## Calculated bulk modulus, band gap, density and volume per atom of crystals with the half-Heusler structure

This table reports calculated bulk modulus, band gap, density and volume per atom for 6 crystals with the half-Heusler structure. All values come from PBE+U calculations performed in VASP.

```
crystal  bulk modulus (GPa)  band gap (eV)  density (g/cm³)  volume per atom (Å³)
LuNiBi                83.43            0.0           11.390                21.510
LuNiSb                95.48            0.0            9.754                20.170
LuNiP                117.67            0.2            8.911                16.439
VFeSb                155.15            0.9            7.820                16.177
NbFeSb               167.45            0.5            8.590                17.432
TaFeSb               176.92            0.9           11.462                17.315
```

The largest volume per atom in the table belongs to LuNiBi, with 21.510 Å³. At the other end of the range lies VFeSb, with 16.177 Å³. On the whole, a larger volume per atom is accompanied by a smaller band gap. An exception is NbFeSb. Its volume per atom (17.432 Å³) is larger than that of LuNiP (16.439 Å³), yet its band gap, 0.5 eV, is larger than the 0.2 eV of LuNiP. No steady trend in volume per atom is seen when one element is exchanged for the one below it in its group: VFeSb 16.177 Å³, NbFeSb 17.432 Å³, TaFeSb 17.315 Å³.